Using HSE06 within VASP 6.6.1, we calculated the band gap and electron affinity of 9 films with (111) faces. The results are collected in the table. Structural relaxation preceded the present calculations and was carried out with PBE.

```
crystal,crystal structure,film,band gap (eV),electron affinity (eV)
BaF2(111),fluorite,7.2 Å,7.669,1.04
SrF2(111),–,"10 Å, F at the surface",8.104,1.14
PbF2(111),fluorite,3.5 Å,4.897,3.03
Cs2TeCl6(111),Fm-3m,12.5 Å,3.665,3.08
Si(111),diamond,"19.0 Å, H-capped",1.506,3.59
Ge(111),diamond,"16.6 Å, H-capped",0.839,3.90
Cu2O(111),Pn-3m,7.4 Å,1.883,3.91
Rb2TiCl6(111),Fm-3m,17.7 Å,3.549,4.11
Ag2O(111),Pn-3m,11.1 Å,1.408,4.43
```

The data indicate an inverse tendency: where the electron affinity is larger, the band gap is mostly smaller. A counterexample is given by Rb2TiCl6(111) and Si(111). With an electron affinity of 4.11 eV, Rb2TiCl6(111) exceeds Si(111) (3.59 eV) in this respect, but its band gap, 3.549 eV, is larger than the 1.506 eV found for Si(111). The largest band gap in the table, 8.104 eV, belongs to SrF2(111), and the smallest, 0.839 eV, to Ge(111).